Calculation results for crystals of space group P2_1/c, band gaps

Calculations with PBE in CP2K 2026.2 gave the band gaps of 10 crystals of space group P2_1/c. These values are collected in the table. All structures had first been relaxed with PBEsol. The column of mean atomic mass is not output of the calculations. It is taken from the formula.

| crystal | band gap (eV) | mean atomic mass (u) |
|---|---|---|
| HfVSe4 | 0.00 | 90.89 |
| Ag2BiS3 | 0.38 | 86.82 |
| RuSbS | 0.96 | 84.96 |
| PdSeS | 0.00 | 72.48 |
| FeSbS | 0.62 | 69.89 |
| SbNO | 0.00 | 50.59 |
| BaSc2ZrO6 | 3.26 | 41.45 |
| SrSc2ZrO6 | 3.06 | 36.48 |
| CaSc2ZrO6 | 3.28 | 31.72 |
| MgSc2ZrO6 | 3.85 | 30.14 |

Where the band gap is larger, the mean atomic mass is mostly lower. RuSbS and SbNO break the tendency. With 0.96 eV, the band gap of RuSbS is larger than the 0.00 eV of SbNO. Its mean atomic mass, 84.96 u, is higher than the 50.59 u of SbNO. The mean band gap is 3.36 eV for the 4 crystals that contain zirconium. It is 0.33 eV for the remaining ones. Down the group, the band gap shows no steady trend: MgSc2ZrO6 3.85 eV, CaSc2ZrO6 3.28 eV, SrSc2ZrO6 3.06 eV, BaSc2ZrO6 3.26 eV.